### Table of formation energy, mean nearest-neighbour distance and density for crystals that contain tin

The table lists the formation energy, mean nearest-neighbour distance and density of 9 crystals that contain tin, calculated with AM05 in Quantum ESPRESSO 7.5. Unlike the other columns, the mean atomic mass was derived from the formula.

| crystal | formation energy (eV/atom) | mean atomic mass (u) | mean nearest-neighbour distance (Å) | density (g/cm³) |
|---|---|---|---|---|
| TiSnO4 (F-43m) | -2.127 | 38.43 | 1.82 | 2.4 |
| Sc3SnC (Pm-3m) | -0.840 | 53.12 | 2.43 | 4.9 |
| Sc3GeSn (Pm-3m) | -0.419 | 65.24 | 2.68 | 4.4 |
| Li2HgSn (F-43m) | -0.356 | 83.30 | 2.91 | 7.3 |
| Si3Sn5 (Cm) | 0.142 | 84.73 | 2.63 | 4.9 |
| Na2HgSn (F-43m) | -0.205 | 91.32 | 3.14 | 6.4 |
| Ag2HgSn (F-43m) | 0.095 | 133.76 | 2.96 | 11.1 |
| Au2PdSn (P-6m2) | 0.017 | 154.77 | 2.72 | 12.7 |
| AgAu2Sn (P-6m2) | 0.016 | 155.13 | 2.74 | 12.2 |

- The density ranges from 2.4 g/cm³ for TiSnO4 to 12.7 g/cm³ for Au2PdSn.
- Crystals with a higher mean atomic mass tend to have a higher density, although not without exception.
- An exception is Sc3GeSn: its mean atomic mass is higher than that of Sc3SnC (65.24 u against 53.12 u), yet its density is lower (4.4 g/cm³ against 4.9 g/cm³).
- The heavier atoms of Sc3GeSn do not make it denser than Sc3SnC, because its volume per atom of 24.4 Å³ is sufficiently larger than the 18.0 Å³ of Sc3SnC.